# Results for crystals of space group P-6m2 that contain chlorine: maximum zone-centre phonon frequencies without LO shift

The calculations used PBE as implemented in GPAW. They were carried out for 13 crystals of space group P-6m2 that contain chlorine. The table gives the resulting maximum zone-centre phonon frequencies without LO shift. The column of mean atomic mass was not calculated. It is derived from each formula.

| crystal | max. phonon at Γ, no LO shift (cm⁻¹) | mean atomic mass (u) |
|---|---|---|
| Tl3ICl2 | 147.52 | 135 |
| Na3BrCl2 | 232.90 | 37 |
| Cs2Cd2Br3Cl3 | 223.75 | 84 |
| Tl3Br2Cl | 131.16 | 135 |
| In3BrCl2 | 151.29 | 83 |
| Ag3BrCl2 | 190.23 | 79 |
| Li3BrCl2 | 401.11 | 29 |
| Tl3BrCl2 | 151.00 | 127 |
| Na4NCl | 308.84 | 24 |
| Rb3BrCl2 | 149.93 | 68 |
| K3BrCl2 | 178.58 | 45 |
| CsBa2PCl2 | 235.93 | 85 |
| RbBa2PCl2 | 241.49 | 77 |

In most pairs of crystals, the one with the higher mean atomic mass has the lower maximum zone-centre phonon frequency without LO shift. Compare CsBa2PCl2 with Rb3BrCl2. CsBa2PCl2 has the higher mean atomic mass of the two, 85 u against 68 u. Its maximum zone-centre phonon frequency without LO shift is still higher, 235.93 cm⁻¹ against 149.93 cm⁻¹. This pair is an exception. Down the group, the maximum zone-centre phonon frequency without LO shift falls steadily: Li3BrCl2 401.11 cm⁻¹, Na3BrCl2 232.90 cm⁻¹, K3BrCl2 178.58 cm⁻¹, Rb3BrCl2 149.93 cm⁻¹. Split the table into the 3 crystals that contain thallium and the others. The mean maximum zone-centre phonon frequency without LO shift is 143.23 cm⁻¹ in the first group. It is 231.41 cm⁻¹ in the second.